For 13 crystals of space group Fm-3m, the densities of states near the Fermi level given here were obtained from LAK calculations carried out with VASP 6.6.1. The geometries were taken from an earlier relaxation with PBEsol. Unlike the other columns, the mean atomic mass is derived from the formula rather than calculated.

```
crystal    DOS within 0.2 eV of the Fermi level (states/eV per atom)  mean atomic mass (u)
La2FeSnS6                                                        0.4                    64
Li3WBr6                                                          0.9                    68
Fe3Sn                                                            0.8                    72
Rb2WCl6                                                          1.2                    63
Cs2TlWF6                                                         1.6                    77
K2LiMnF6                                                         0.4                    25
K2MnCuF6                                                         0.2                    31
Ni3Sn                                                            0.7                    74
La2AlRuO6                                                        0.3                    50
K2MnAuF6                                                         0.1                    44
Ba2ZrNbO6                                                        0.2                    55
K2MnAgF6                                                         0.2                    35
K2AgWBr6                                                         1.2                    85
```

In general, a higher mean atomic mass goes along with a higher density of states near the Fermi level in this set. Ni3Sn and Rb2WCl6 go against this: Ni3Sn has the higher mean atomic mass of the two (74 u against 63 u), yet its density of states near the Fermi level is lower (0.7 states/eV per atom against 1.2 states/eV per atom). La2FeSnS6 and Rb2WCl6 nearly match in mean atomic mass, at 64 u and 63 u, but not in density of states near the Fermi level, where they give 0.4 states/eV per atom and 1.2 states/eV per atom. Of all the crystals in the table, Cs2TlWF6 shows the highest density of states near the Fermi level (1.6 states/eV per atom) and K2MnAuF6 the lowest (0.1 states/eV per atom).